Computed change in volume per atom and substitution energy for antimony-doped crystals that contain tin

The table gives the change in volume per atom and substitution energy calculated for 7 antimony-doped crystals that contain tin. The calculations were performed with VASP at the r2SCAN level.

| crystal | crystal structure | defect | change in volume (%) | substitution energy (eV) |
|---|---|---|---|---|
| PtSn2 | fluorite | Sb-doped, cell of 24 atoms | 0.286 | 0.45 |
| Nb3Sn | Pm-3n | Sb-doped, cell of 32 atoms | -0.165 | -0.54 |
| HfNiSn | half-Heusler | Sb-doped, cell of 24 atoms | -0.127 | -0.05 |
| CdCu2SnSe4 | I-42m | Sb-doped, cell of 32 atoms | 0.700 | 1.20 |
| BaAg2SnS4 | I222 | Sb-doped, cell of 32 atoms | 0.530 | 1.74 |
| SnSeS | Imma | Sb-doped, cell of 24 atoms | -0.012 | 1.00 |
| CuSn | NiAs type | Sb-doped, cell of 32 atoms | 0.209 | 0.07 |

The largest change in volume per atom in the table is found for Sb-doped CdCu2SnSe4 (0.700 %), and the smallest for Sb-doped Nb3Sn (-0.165 %). A larger change in volume per atom is generally accompanied by a higher substitution energy, although the trend is not strict. An exception is found for Sb-doped PtSn2 and Sb-doped SnSeS. The change in volume per atom of Sb-doped PtSn2 is larger (0.286 % against -0.012 %), yet its substitution energy is lower (0.45 eV against 1.00 eV).

The energies reported for the defects, which are all neutral, correspond to the exchange of atoms with the pure elements.